Calculated transverse speed of sound, longitudinal speed of sound and maximum zone-centre phonon frequency without LO shift of crystals of space group P2/m

Calculations with PET-MAD-S 1.6, carried out in UPET 0.3.1, give the transverse speed of sound, longitudinal speed of sound and maximum zone-centre phonon frequency without LO shift of the 14 crystals of space group P2/m listed below.

| crystal | transverse speed of sound (km/s) | longitudinal speed of sound (km/s) | max. phonon at Γ, no LO shift (cm⁻¹) |
|---|---|---|---|
| Pb6Te5Se | 1.61 | 2.9 | 114.18 |
| TaNbRe2 | 2.18 | 4.2 | 221.35 |
| TaVRe2 | 2.09 | 4.2 | 250.80 |
| TaRe2Mo | 2.13 | 4.3 | 199.79 |
| TiTaRe2 | 2.27 | 4.4 | 285.32 |
| ReW3 | 2.37 | 4.5 | 194.32 |
| AgW3 | 2.46 | 4.6 | 205.07 |
| Zr4Si3Ge | 2.45 | 5.1 | 342.21 |
| ZrHf5N6 | 3.22 | 5.6 | 515.42 |
| Zr3Hf3CN5 | 3.71 | 6.3 | 593.48 |
| Y5InN6 | 4.06 | 6.9 | 574.66 |
| Y2ScInN4 | 4.17 | 7.1 | 576.53 |
| Y2ScGaN4 | 4.10 | 7.2 | 623.90 |
| Y2ScAlN4 | 4.64 | 7.9 | 652.56 |

At one end of the range lies Y2ScAlN4, with a maximum zone-centre phonon frequency without LO shift of 652.56 cm⁻¹. At the other lies Pb6Te5Se, with 114.18 cm⁻¹. On the whole, a higher longitudinal speed of sound goes with a higher maximum zone-centre phonon frequency without LO shift in this table. Against this trend, ReW3 has a higher longitudinal speed of sound than TaVRe2 (4.5 km/s and 4.2 km/s), but a maximum zone-centre phonon frequency without LO shift that is lower, 194.32 cm⁻¹ as opposed to 250.80 cm⁻¹. Replacing one element by the next one down its group, as in Y2ScAlN4 652.56 cm⁻¹, Y2ScGaN4 623.90 cm⁻¹, Y2ScInN4 576.53 cm⁻¹, lowers the maximum zone-centre phonon frequency without LO shift at each step.